## Computed volume per atom and net spin moment per atom of crystals that contain manganese

Listed: 14 crystals that contain manganese, with their volume per atom and net spin moment per atom from PBE calculations in VASP.

<table>
<tr><th>crystal</th><th>volume per atom (Å³)</th><th>net moment per atom (μB)</th></tr>
<tr><td>K3MnPb4 (Pmmn)</td><td>39.6</td><td>0.5</td></tr>
<tr><td>MnCdS2 (P3m1)</td><td>24.1</td><td>1.2</td></tr>
<tr><td>Ca5MnAl4Ge5 (P3m1)</td><td>22.9</td><td>0.3</td></tr>
<tr><td>CaMnSe3 (I4/mcm)</td><td>22.4</td><td>0.0</td></tr>
<tr><td>Sc11Mn3Os (Fm-3m)</td><td>20.5</td><td>0.3</td></tr>
<tr><td>Mg3Mn2In (Fd-3m)</td><td>20.1</td><td>1.1</td></tr>
<tr><td>CaMn2Al9 (P6/mmm)</td><td>17.0</td><td>0.0</td></tr>
<tr><td>MnAl4Os (P4/mmm)</td><td>16.9</td><td>0.3</td></tr>
<tr><td>ZrMnSi (Pmc2_1)</td><td>15.6</td><td>0.0</td></tr>
<tr><td>BaMn8P4 (C2/m)</td><td>14.6</td><td>0.0</td></tr>
<tr><td>TaNbMn4 (Amm2)</td><td>13.3</td><td>0.0</td></tr>
<tr><td>MnFe3Co2 (P4/mmm)</td><td>11.4</td><td>2.1</td></tr>
<tr><td>MnFe2Co4Ni5 (Pmm2)</td><td>11.2</td><td>1.5</td></tr>
<tr><td>Mn3Co5C2 (P4/mbm)</td><td>10.2</td><td>1.4</td></tr>
</table>

The volume per atom does not follow the net spin moment per atom in any clear way. Volume per atom: maximum 39.6 Å³ (K3MnPb4), minimum 10.2 Å³ (Mn3Co5C2).